Calculated band gap and mean nearest-neighbour distance for films with (111) faces that contain tellurium

This table collects calculated values for 7 films with (111) faces that contain tellurium. The properties shown are band gap and mean nearest-neighbour distance, and every value comes from PBE calculations in GPAW 26.7.0.

| crystal | crystal structure | film | band gap (eV) | mean nearest-neighbour distance (Å) |
|---|---|---|---|---|
| Li4Cu2Te3(111) | – | 11 Å, Cu at the surface | 0.918 | 2.74 |
| Li2Te(111) | – | 11 Å, Li at the surface | 2.855 | 2.78 |
| Rb2TeCl6(111) | Fm-3m | 18.3 Å | 2.685 | 2.80 |
| Cs2TeCl6(111) | Fm-3m | 6.2 Å | 2.852 | 2.81 |
| Na2Li4Te3(111) | – | 11 Å, Na at the surface | 1.651 | 2.85 |
| Li4In2Te3(111) | – | 11 Å, In at the surface | 1.663 | 2.92 |
| K2Te(111) | antifluorite | 4.8 Å | 1.932 | 3.54 |

Of all the crystals in the table, Li2Te(111) has the largest band gap, at 2.855 eV, and Li4Cu2Te3(111) has the smallest band gap, at 0.918 eV. If we compare the band gap with the mean nearest-neighbour distance, no clear pattern appears. Knowing one of them here does not tell us much about the other.